**Volume per atom and formation energy, crystals of space group P4/mmm**

Below are volume per atom and formation energy of 8 crystals of space group P4/mmm. All values were calculated with PBE in VASP 6.6.1.

| crystal | volume per atom (Å³) | formation energy (eV/atom) |
|---|---|---|
| NiRuSi2 | 12.0 | -0.445 |
| Ti6AlInC2 | 14.9 | -0.605 |
| Ba3ZrPb2O9 | 15.9 | -2.227 |
| Tm4Ga16Ni3 | 17.4 | -0.490 |
| Al2AsP | 17.5 | -0.255 |
| Lu2Ga8Co | 17.7 | -0.451 |
| In3Ni | 21.5 | 0.003 |
| SrCa | 48.7 | 0.011 |

Of all entries, SrCa has the highest formation energy, 0.011 eV/atom, and Ba3ZrPb2O9 the lowest formation energy, -2.227 eV/atom. Volume per atom tends to be larger where formation energy is higher. One exception: the formation energy of NiRuSi2 is higher than that of Ba3ZrPb2O9, -0.445 eV/atom against -2.227 eV/atom, yet its volume per atom, 12.0 Å³, is smaller than 15.9 Å³.